For 6 crystals that contain platinum, the mean nearest-neighbour distance, degree of spin polarisation near the Fermi level and net spin moment per atom were calculated with PBEsol using GPAW 26.7.0, and the results are given in the table.

| crystal | structure | mean nearest-neighbour distance (Å) | degree of spin polarisation (%) | net moment per atom (μB) |
|---|---|---|---|---|
| MnCo5Pt2 | I4/mmm | 2.56 | 23.92 | 1.45 |
| VPt | CsCl type | 2.67 | 43.07 | 0.94 |
| MnGaPt2 | Heusler | 2.66 | 17.58 | 1.02 |
| PtReSb | half-Heusler | 2.66 | 7.17 | 0.47 |
| Fe2NiPt | Cmmm | 2.57 | 39.39 | 1.59 |
| MnNiPdPt | Pmmm | 2.64 | 7.07 | 1.16 |

Across the table, a larger mean nearest-neighbour distance mostly coincides with a smaller net spin moment per atom. One deviation is seen for VPt compared with PtReSb: the mean nearest-neighbour distance is larger for VPt (2.67 Å) than for PtReSb (2.66 Å), whereas the net spin moment per atom of VPt (0.94 μB) is larger than that of PtReSb (0.47 μB). Values of the mean nearest-neighbour distance range from 2.56 Å for MnCo5Pt2 to 2.67 Å for VPt.